### Point defects in crystals that contain silver: change in volume per atom and distance to the site's neighbours

With PBEsol in the unnamed code, the change in volume per atom and distance to the site's neighbours were calculated for 16 point defects in crystals that contain silver. The table collects the results.

```
crystal     crystal structure                      defect  change in volume (%)  mean distance to neighbours (Å)
ZnAg2SiO4                  Pc   S-doped, cell of 32 atoms                 2.948                             2.16
GaCd2AgTe4              I-42m  Ge-doped, cell of 32 atoms                 0.845                             2.73
In3Ag                P6_3/mmc  Ni-doped, cell of 24 atoms                -2.188                             2.78
ZrInAgTe3                 P-1  As-doped, cell of 36 atoms                -1.553                             2.64
LaAg2                    Imma  Mg-doped, cell of 24 atoms                 0.607                             3.15
Ag2BiO3                    Pc  Pd-doped, cell of 24 atoms                -0.143                             1.99
NaAg2                  P6/mmm  In-doped, cell of 27 atoms                 1.049                             3.03
AgAuO                    Cmme  Ni-doped, cell of 24 atoms                -1.792                             1.77
In3AgP2Se2              P-4m2  Te-doped, cell of 32 atoms                 2.878                             2.86
LiTa2AgO6                  R3  Nb-doped, cell of 40 atoms                -0.007                             2.00
Ag2Au7                  P-31m  Cd-doped, cell of 27 atoms                 0.480                             2.88
CuAg5Sn2                   Pm  In-doped, cell of 32 atoms                -0.315                             2.91
AlAg2BS4                  I-4  Zn-doped, cell of 40 atoms                 2.529                             2.28
CuAg2PSe4                 I-4  Ge-doped, cell of 40 atoms                 0.594                             2.39
InAgSe2                  R-3m                    7.14% Bi                 2.056                             2.95
Ag2IBrO8                  I-4                    12.5% Cd                -0.742                             2.47
```

Knowing the distance to the site's neighbours of a crystal here says little about its change in volume per atom. The largest change in volume per atom in the table belongs to S-doped ZnAg2SiO4, at 2.948 %, and the smallest to Ni-doped In3Ag, at -2.188 %.